Calculated values of maximum zone-centre phonon frequency without LO shift and density are given below for 10 crystals of space group Cm. All were obtained with MACE-MPA-0 in MACE.

```
crystal     max. phonon at Γ, no LO shift (cm⁻¹)  density (g/cm³)
GePb3TeSe3                                   159            7.077
MnCoPd2                                      197            9.508
CaInAgSe3                                    209            4.413
MgZn5Se6                                     282            4.687
MgZn3Cd2O6                                   511            5.449
YAl2GaN4                                     690            4.367
LaSb3O8                                      777            6.341
MgTiO3                                       780            3.901
ScAl3O6                                      792            3.722
Al4InBN6                                     871            4.146
```

At the ends of the range of the density stand MnCoPd2 (9.508 g/cm³) and ScAl3O6 (3.722 g/cm³). The maximum zone-centre phonon frequency without LO shift and the density tend to move in opposite directions, a higher maximum zone-centre phonon frequency without LO shift usually being accompanied by a lower density.

One departure from this is found for LaSb3O8 compared with CaInAgSe3. The maximum zone-centre phonon frequency without LO shift is higher for LaSb3O8 (777 cm⁻¹ against 209 cm⁻¹), but the density is higher (6.341 g/cm³ against 4.413 g/cm³). For LaSb3O8 (777 cm⁻¹) and ScAl3O6 (792 cm⁻¹), the maximum zone-centre phonon frequency without LO shift is nearly the same, whereas the density is 6.341 g/cm³ for the former and 3.722 g/cm³ for the latter.